# Calculated net spin moment per atom and mean nearest-neighbour distance across films that contain platinum

We run GPAW 26.7.0 with PBE on 10 films that contain platinum and report their calculated net spin moment per atom and mean nearest-neighbour distance in the table.

```
crystal,crystal structure,film,net moment per atom (μB),mean nearest-neighbour distance (Å)
CoPtSi2(010),–,"7 Å, Co at the surface",0.05,2.2492
TiPtSi2(010),–,"7 Å, Ti at the surface",0.05,2.4601
MnGaFePt(110),F-43m,8.5 Å,1.43,2.5687
Fe3Pt(111),Cu3Au type,4.3 Å,2.33,2.6108
Mn3Cu2Pt5Sb5(110),–,"11 Å, Cu at the surface",0.84,2.6125
V3Ni2Pt4(001),–,"13 Å, Ni at the surface",0.19,2.6126
MnPtSb(110),–,"11 Å, Mn at the surface",1.35,2.6416
Mn3Pt5Re2Sb5(110),–,"11 Å, Re at the surface",1.06,2.6464
Sc2Mn3Pt5Sb5(110),–,"11 Å, Sc at the surface",0.82,2.6619
VPt3(111),Cu3Au type,6.8 Å,0.24,2.7046
```

In this table, the net spin moment per atom and the mean nearest-neighbour distance show no clear relation.